The table collects PBEsol results from GPAW 26.7.0 for the formation energy and density of 11 crystals that contain carbon.

| crystal | structure | formation energy (eV/atom) | density (g/cm³) |
|---|---|---|---|
| AlW3C2 | P6_3/mmc | 0.08 | 13.54 |
| YRe2GeC | Cmcm | -0.31 | 11.49 |
| Hf3Ta3Al6C10 | P-3m1 | -0.46 | 8.99 |
| Nb6C5N | P-31m | -0.70 | 8.06 |
| SiPb2C | R3m | 1.08 | 7.93 |
| Cu6SeC | P-6m2 | 0.55 | 7.82 |
| MoCS | Cmc2_1 | 0.20 | 6.74 |
| TiNb4AlC2 | P-6m2 | -0.46 | 6.72 |
| Cr4GaSiC2 | P-6m2 | -0.22 | 6.48 |
| Ti7C2N5 | C2/m | -1.65 | 5.36 |
| Na6CS | Pmmm | 0.15 | 1.44 |

With 1.08 eV/atom, SiPb2C tops the table in formation energy, and Ti7C2N5 comes last with -1.65 eV/atom. The density and the formation energy show no clear relation in this table. Nb6C5N and SiPb2C have nearly the same density (8.06 g/cm³ and 7.93 g/cm³), but their formation energy differs clearly (-0.70 eV/atom against 1.08 eV/atom). The results do not reveal which of these crystals can be produced. Several of them remain purely theoretical.